For 9 crystals that contain oxygen, the maximum atomic spin moment and density of states near the Fermi level were calculated with r2SCAN using Quantum ESPRESSO, and the results are collected below. The structures had been relaxed with PBEsol before these calculations. The listed mean atomic mass derives from composition alone, not from the calculations.

| crystal | structure | max. spin moment of an atom (μB) | DOS within 0.2 eV of the Fermi level (states/eV per atom) | mean atomic mass (u) |
|---|---|---|---|---|
| MoO2 | P4_2/mnm | 1.164 | 0.2 | 42.6 |
| BaFeO3 | P6_3/mmc | 1.733 | 0.3 | 48.2 |
| ZnCd2CuO4 | P3m1 | 0.561 | 0.3 | 52.2 |
| TiFe3O6 | R3 | 3.824 | 0.3 | 31.1 |
| Ba2CaOsO6 | Fm-3m | 0.949 | 0.4 | 60.1 |
| BaCoO3 | P6_3/mmc | 0.819 | 0.4 | 48.9 |
| Mn2CoO3 | P-3m1 | 4.060 | 0.7 | 36.1 |
| Mn2NiO3 | P-3m1 | 4.024 | 1.1 | 36.1 |
| CoO | rock salt | 2.602 | 1.8 | 37.5 |

The largest maximum atomic spin moment in the table belongs to Mn2CoO3 (4.060 μB), the smallest maximum atomic spin moment to ZnCd2CuO4 (0.561 μB). Across the table, a higher mean atomic mass generally occurs with a smaller maximum atomic spin moment. Mn2CoO3 runs against this trend: its mean atomic mass is higher than that of TiFe3O6 (36.1 u against 31.1 u), yet its maximum atomic spin moment is larger (4.060 μB against 3.824 μB).